The table below lists the lattice parameter a and maximum zone-centre phonon frequency without LO shift of 12 crystals with the wurtzite structure, as calculated with PET-MAD-S 1.6 in UPET 0.3.1.

| crystal | a (Å) | max. phonon at Γ, no LO shift (cm⁻¹) |
|---|---|---|
| HgTe | 4.636 | 139.69 |
| CdTe | 4.629 | 142.15 |
| CdSe | 4.339 | 183.39 |
| GeSn | 4.336 | 234.53 |
| CdS | 4.169 | 300.93 |
| AlSb | 4.362 | 327.61 |
| LiBr | 4.144 | 337.73 |
| SiSn | 4.252 | 339.89 |
| GaP | 3.839 | 362.93 |
| AlAs | 4.008 | 367.36 |
| LiCl | 3.882 | 369.65 |
| VN | 3.028 | 584.49 |

As a rule, the crystals with the higher maximum zone-centre phonon frequency without LO shift are those with the smaller lattice parameter a. AlSb and GeSn run against this tendency. Although AlSb has the higher maximum zone-centre phonon frequency without LO shift (327.61 cm⁻¹, compared with 234.53 cm⁻¹ for GeSn), its lattice parameter a of 4.362 Å is larger than the 4.336 Å of GeSn. Along CdS 4.169 Å, CdSe 4.339 Å, CdTe 4.629 Å, where only one element moves down its group, each step is accompanied by a rise in the lattice parameter a. HgTe is found to have the largest lattice parameter a in the table (4.636 Å), while VN has the smallest (3.028 Å).